### Young's modulus, product of resistivity and mean free path and electron mean free path at 300 K, crystals that contain vanadium

11 crystals that contain vanadium. Columns: Young's modulus, product of resistivity and mean free path and electron mean free path at 300 K. Values calculated with PBEsol, run in the unnamed plane-wave code.

```
crystal,structure,Young's modulus (GPa),resistivity × mean free path (×10⁻¹⁶ Ω m²),electron mean free path at 300 K (nm)
TaVWC2,R3m,399.93,7.900,3
V3MoSi2,Fmm2,285.10,9.961,2
TiVSi,P4/nmm,148.50,11.419,4
NbVC2,P-6m2,291.91,8.211,4
TaVN,P3m1,355.85,10.118,7
VWC2,Pmm2,509.88,7.520,3
V3Cu2,I4/mmm,194.63,9.907,4
VWN2,P-6m2,606.70,8.066,7
V2AlC,R-3m,195.95,10.860,4
V3WSi2,Fmm2,292.42,10.002,2
VMo3,Fm-3m,297.46,6.797,16
```

Where the product of resistivity and mean free path is larger, the Young's modulus is mostly lower. Counterexample: product of resistivity and mean free path of TaVN is larger than that of NbVC2 (10.118 ×10⁻¹⁶ Ω m², 8.211 ×10⁻¹⁶ Ω m²), yet the Young's modulus of TaVN is higher (355.85 GPa, 291.91 GPa). NbVC2 and VWN2: nearly equal product of resistivity and mean free path (8.211 ×10⁻¹⁶ Ω m², 8.066 ×10⁻¹⁶ Ω m²), clearly different Young's modulus (291.91 GPa, 606.70 GPa). VWN2 has the highest Young's modulus in the table, 606.70 GPa. TiVSi has the lowest, 148.50 GPa. Averaged over the 4 crystals that contain tungsten, the Young's modulus is 452.23 GPa. Over the rest it is 252.77 GPa.